### Table of Young's modulus, transverse speed of sound and volume per atom for crystals that contain phosphorus

The table below lists the Young's modulus, transverse speed of sound and volume per atom of 10 crystals that contain phosphorus. All values were calculated with PET-OMAD-S in UPET 0.3.1.

```
crystal	Young's modulus (GPa)	transverse speed of sound (km/s)	volume per atom (Å³)
WP (I4_1md)	259.21	2.80	14.3
Nb6AlP (Pm-3)	171.19	2.88	16.3
Al4AsP3 (Amm2)	103.38	3.85	21.0
Ga4InAs2P3 (Cm)	94.37	2.78	22.1
Al6SbAs3P2 (Cm)	92.07	3.24	22.9
AlGaIn2AsP3 (Cm)	86.02	2.75	23.3
GaInAsP (P-4m2)	83.68	2.55	24.0
Lu3InP (Pm-3m)	94.77	2.08	25.9
In4BiP3 (I-42m)	64.91	2.11	28.0
In3SbAsP (Imm2)	59.35	2.04	29.2
```

At the two ends of the range in volume per atom are In3SbAsP, with 29.2 Å³, and WP, with 14.3 Å³. In most cases, a larger volume per atom goes together with a lower Young's modulus.

A comparison of Lu3InP with Al6SbAs3P2 runs against this tendency: Lu3InP has a larger volume per atom (25.9 Å³ against 22.9 Å³), and yet its Young's modulus, 94.77 GPa, is higher than the 92.07 GPa of Al6SbAs3P2. The 6 crystals that contain indium have a mean volume per atom of 25.4 Å³, compared with 18.6 Å³ for the remaining crystals. It should be kept in mind that such calculations cannot tell whether every one of these crystals can actually be made. Some are known only on paper.